Point defects in crystals that contain nitrogen: outward shift of the neighbours, maximum gap near the Fermi level and maximum shift of a host atom

This table covers 13 point defects in crystals that contain nitrogen. The columns give outward shift of the neighbours, maximum gap near the Fermi level and maximum shift of a host atom, calculated with PBEsol in GPAW.

| crystal | crystal structure | defect | mean outward shift of neighbours (Å) | max. gap near the Fermi level (eV) | max. shift of a host atom (Å) |
|---|---|---|---|---|---|
| Ge3Sn3N8 | Imm2 | Ge-on-Sn antisite (4-fold site), cell of 28 atoms | -0.11 | 0.43 | 0.111 |
| B2PN | P3m1 | N-on-P antisite, cell of 36 atoms | -0.21 | 0.57 | 0.229 |
| HfSiGe4N8 | C2/m | N vacancy (next to 3 Ge and 1 Hf), cell of 27 atoms | -0.05 | 0.71 | 0.235 |
| Si3Ge3N8 | R-3m | N vacancy (next to 3 Ge and 1 Si), cell of 27 atoms | 0.00 | 1.08 | 0.029 |
| Si3N4 | P31c | N vacancy (site 3 of 4), cell of 27 atoms | -0.09 | 1.22 | 0.232 |
| Si5GeN8 | Pm | N vacancy (site 5 of 8), cell of 27 atoms | -0.09 | 1.33 | 0.175 |
| ScAl2InN4 | P2/m | N vacancy (next to 3 Al, 1 In and 2 Sc), cell of 31 atoms | 0.05 | 1.37 | 0.285 |
| MgGeN2 | R-3m | N vacancy, cell of 27 atoms | 0.02 | 1.45 | 0.053 |
| InAlN2 | R-3m | In-on-Al antisite, cell of 28 atoms | 0.12 | 1.87 | 0.123 |
| Ca2IN | R-3m | Ca vacancy, cell of 27 atoms | 0.26 | 2.28 | 0.258 |
| Al3InN4 | P-43m | N vacancy, cell of 31 atoms | 0.00 | 2.68 | 0.401 |
| AlBN2 | R3m | B-on-Al antisite, cell of 28 atoms | -0.20 | 3.12 | 0.198 |
| BN | – | N-on-B antisite, sheet, cell of 32 atoms | -0.05 | 3.17 | 0.088 |

The maximum shift of a host atom is largest for the N vacancy in Al3InN4 (0.401 Å) and smallest for the N vacancy in Si3Ge3N8 (0.029 Å). No clear link between the outward shift of the neighbours and the maximum shift of a host atom appears here. The crystals that contain indium number 3. Their maximum shift of a host atom is 0.270 Å on average, against 0.161 Å for the others.